Table of maximum atomic orbital moment, density of states near the Fermi level and net spin moment per atom for crystals that contain manganese

Here you find calculated maximum atomic orbital moment, density of states near the Fermi level and net spin moment per atom for 19 crystals that contain manganese. The method is PBEsol+SOC, and the program is VASP. The structures used here come from an earlier relaxation with PBEsol, which is another method. The mean atomic mass is not a calculated result. It follows from the formula.

```
crystal     structure  max. orbital moment of an atom (μB)  DOS within 0.2 eV of the Fermi level (states/eV per atom)  net moment per atom (μB)  mean atomic mass (u)
BaMn2Al2       I4/mmm                                0.007                                                       1.32                     0.000                  60.2
MnGa4           Im-3m                                0.005                                                       0.45                     0.106                  66.8
MnFe             R-3m                                0.004                                                       1.60                     0.107                  55.4
MnB              Cmcm                                0.013                                                       0.61                     0.825                  32.9
MnNiGe       P6_3/mmc                                0.012                                                       0.67                     0.875                  62.1
MnCoGe       P6_3/mmc                                0.021                                                       0.79                     0.952                  62.2
MnGaNi2        I4/mmm                                0.030                                                       0.48                     1.003                  60.5
MnAu2Sn       Heusler                                0.014                                                       0.33                     1.041                 141.9
MnCd2          P4/mmm                                0.004                                                       0.69                     1.139                  93.3
Mn3CdGe2       P6/mmm                                0.014                                                       0.68                     1.145                  70.4
MnCo2Si       Heusler                                0.027                                                       0.30                     1.249                  50.2
MnCo2Pb       Heusler                                0.043                                                       0.36                     1.270                  95.0
Mn3N2          I4/mmm                                0.015                                                       0.71                     1.299                  38.6
Mn2CdCo         F-43m                                0.063                                                       0.99                     1.784                  70.3
Mn4Co3Pd       P4/mmm                                0.044                                                       0.78                     2.117                  62.9
MnNi        CsCl type                                0.047                                                       0.76                     2.146                  56.8
Mn2PdPt          Pmmm                                0.067                                                       0.49                     2.175                 102.8
Mn4Se3S         P-43m                                0.015                                                       0.54                     2.402                  61.1
MnTe      zinc blende                                0.031                                                       0.62                     2.427                  91.3
```

Crystals with a larger net spin moment per atom tend to have a larger maximum atomic orbital moment as well. Not all crystals follow it. Mn4Se3S has a larger net spin moment per atom than MnCo2Pb, 2.402 μB versus 1.270 μB. Its maximum atomic orbital moment, however, is smaller: 0.015 μB versus 0.043 μB. There is a further exception. MnCd2 has a larger net spin moment per atom than MnB, 1.139 μB against 0.825 μB. Its maximum atomic orbital moment, however, is smaller. The values are 0.004 μB for MnCd2 and 0.013 μB for MnB. The net spin moment per atom is largest for MnTe (2.427 μB) and smallest for BaMn2Al2 (0.000 μB).